# Densities of states near the Fermi level for crystals of space group P6_3/mmc

The densities of states near the Fermi level below were calculated for 9 crystals of space group P6_3/mmc with optB88-vdW, using CP2K. Structures were relaxed beforehand with PBEsol. The column of mean atomic mass follows directly from each formula.

| crystal | mean atomic mass (u) | DOS within 0.2 eV of the Fermi level (states/eV per atom) |
|---|---|---|
| Au2Pt | 196.3 | 0.5 |
| InAu2 | 169.6 | 0.2 |
| AgAu2 | 167.3 | 0.2 |
| Au2Ge | 155.5 | 0.3 |
| Au2Si | 140.7 | 0.3 |
| Ru3Re | 122.4 | 0.7 |
| In | 114.8 | 0.4 |
| GaRu3 | 93.2 | 1.4 |
| RuMoN2 | 56.3 | 0.7 |

Crystals with a higher mean atomic mass mostly have a lower density of states near the Fermi level. Au2Pt and Au2Ge break the pattern. The mean atomic mass of Au2Pt is higher (196.3 u against 155.5 u), but its density of states near the Fermi level is higher (0.5 states/eV per atom against 0.3 states/eV per atom).